Surface energy, ionisation energy and minimum direct gap of films with (110) faces

Each of the 16 films with (110) faces in the table was calculated with r2SCAN using the unnamed code, and the columns give their surface energy, ionisation energy and minimum direct gap.

```
crystal        crystal structure    film  surface energy (J/m²)  ionisation energy (eV)  minimum direct gap (eV)
SiS2(110)                  I-42d   9.7 Å                  0.667                   7.008                      2.8
ZnO(110)                P4_2/mnm   5.9 Å                  1.077                   6.538                      1.9
Y2Si2O7(110)                C2/m   5.4 Å                  1.235                   6.323                      4.3
CdS(110)             zinc blende   6.2 Å                  0.496                   6.105                      2.2
CdSe(110)            zinc blende   6.6 Å                  0.393                   5.879                      1.9
TiS2(110)                 Pca2_1  12.7 Å                  0.348                   5.702                      0.8
Mg2SbN3(110)              Cmc2_1  10.2 Å                  1.755                   5.619                      1.5
Cd2SeS(110)               P4/mmm   5.5 Å                  0.297                   5.524                      2.0
ZrGeTe4(110)              Cmc2_1   3.9 Å                  0.358                   5.247                      1.5
Cs4TlCl5(110)                 I4   7.6 Å                  0.176                   5.169                      4.5
InAs(110)            zinc blende  13.1 Å                  0.570                   5.098                      0.9
GaAlSb2(110)               I-42d   8.7 Å                  0.603                   4.934                      1.4
InSb(110)            zinc blende  18.2 Å                  0.443                   4.720                      0.6
GaSb(110)            zinc blende  17.1 Å                  0.563                   4.673                      0.8
CdSiBi2(110)               I-42d   9.2 Å                  0.376                   4.371                      0.4
TaC(110)             zinc blende   6.8 Å                  2.328                   4.335                      0.3
```

The surface energy ranges from 0.176 J/m² for Cs4TlCl5(110) to 2.328 J/m² for TaC(110). No clear trend links the ionisation energy to the surface energy among the entries listed. With 4.371 eV and 4.335 eV, CdSiBi2(110) and TaC(110) are close in ionisation energy, yet their surface energy is 0.376 J/m² and 2.328 J/m² respectively.